**Calculated lattice parameter a, maximum atomic spin moment and density of states near the Fermi level of crystals of space group P-62m**

Listed here are 6 crystals of space group P-62m together with their lattice parameter a, maximum atomic spin moment and density of states near the Fermi level, each obtained from an r2SCAN calculation in GPAW.

| crystal | a (Å) | max. spin moment of an atom (μB) | DOS within 0.2 eV of the Fermi level (states/eV per atom) |
|---|---|---|---|
| MnFeBi | 7.4866 | 3.808 | 0.611 |
| MnFeSb | 7.0400 | 3.603 | 0.694 |
| Y3TiO6 | 6.8205 | 0.596 | 0.406 |
| MnFeAs | 6.4116 | 3.395 | 0.374 |
| Sc3TiO6 | 6.3238 | 0.481 | 0.428 |
| MnFeP | 6.1258 | 3.141 | 0.298 |

Where the maximum atomic spin moment is larger, the lattice parameter a is mostly larger as well. Not every pair follows the pattern. For MnFeAs and Y3TiO6, the maximum atomic spin moments are 3.395 μB and 0.596 μB, so MnFeAs has the larger maximum atomic spin moment, yet the lattice parameters a are 6.4116 Å and 6.8205 Å, and the lattice parameter a of MnFeAs is the smaller one.